## Crystals that contain germanium: calculated longitudinal speed of sound, volume per atom and Poisson's ratio

The following table gives the longitudinal speed of sound, volume per atom and Poisson's ratio of 9 crystals that contain germanium, as calculated with PET-OMat-S in UPET.

| crystal | structure | longitudinal speed of sound (km/s) | volume per atom (Å³) | Poisson's ratio |
|---|---|---|---|---|
| TiCo6Si5Ge | P-6m2 | 7.5 | 11.95 | 0.2384 |
| Mn3Fe6Si2Ge | Immm | 7.3 | 11.07 | 0.3025 |
| W2Si3Ge | P2/m | 6.2 | 14.10 | 0.2063 |
| Cr4GeS8 | F-43m | 6.1 | 16.29 | 0.2446 |
| TiTaSiGe | Pmm2 | 5.0 | 16.10 | 0.3369 |
| Ge7C | P-43m | 4.9 | 20.50 | 0.2499 |
| SrRhGe3 | I4mm | 4.2 | 20.64 | 0.3420 |
| Ge2SnAs | Pmm2 | 3.9 | 22.06 | 0.3120 |
| LaPd2Ge3 | P6/mmm | 3.9 | 19.37 | 0.4041 |

The Poisson's ratio and the longitudinal speed of sound tended to move in opposite directions: where the Poisson's ratio was higher, the longitudinal speed of sound was usually lower. A comparison of Mn3Fe6Si2Ge and Cr4GeS8 gave a contrary result: Mn3Fe6Si2Ge had a higher Poisson's ratio (0.3025, against 0.2446 for Cr4GeS8), but its longitudinal speed of sound was higher (7.3 km/s, against 6.1 km/s). Among these crystals, W2Si3Ge had the lowest Poisson's ratio (0.2063) and LaPd2Ge3 the highest (0.4041).